For 11 crystals of space group Amm2 we list here the Young's modulus, bulk modulus and mean nearest-neighbour distance, which were obtained from calculations with PET-OMat-S, carried out in UPET 0.3.1.

```
crystal     Young's modulus (GPa)  bulk modulus (GPa)  mean nearest-neighbour distance (Å)
Zr3Ta3Sn4                     120              126.89                                 2.86
In4Sb3P                        49               40.91                                 2.73
ZrNbZn2                       102              109.68                                 2.66
Cu5AuSn2                       75              100.94                                 2.66
AlGa7Pt4                       61               96.73                                 2.59
HfTiOs2As2                    156              193.77                                 2.57
Ni5IrWMo                      257              245.15                                 2.54
Fe3NiSi2                      145              170.42                                 2.38
Mn3CoNi2P3                    198              160.64                                 2.25
TaWMo2N4                      430              359.10                                 2.19
IrWO5                         224              193.00                                 1.92
```

The mean nearest-neighbour distances range from 1.92 Å for IrWO5 up to 2.86 Å for Zr3Ta3Sn4. Comparing the Young's modulus with the mean nearest-neighbour distance, one finds that a higher Young's modulus goes with a smaller mean nearest-neighbour distance in most of the table.

Compare Zr3Ta3Sn4 and AlGa7Pt4. Although the Young's modulus of Zr3Ta3Sn4 is higher (120 GPa against 61 GPa), its mean nearest-neighbour distance (2.86 Å) is larger than the 2.59 Å of AlGa7Pt4. Another departure occurs between Ni5IrWMo and Mn3CoNi2P3. Here Ni5IrWMo combines the higher Young's modulus, 257 GPa as against 198 GPa, with a mean nearest-neighbour distance of 2.54 Å that is larger than that of Mn3CoNi2P3 (2.25 Å).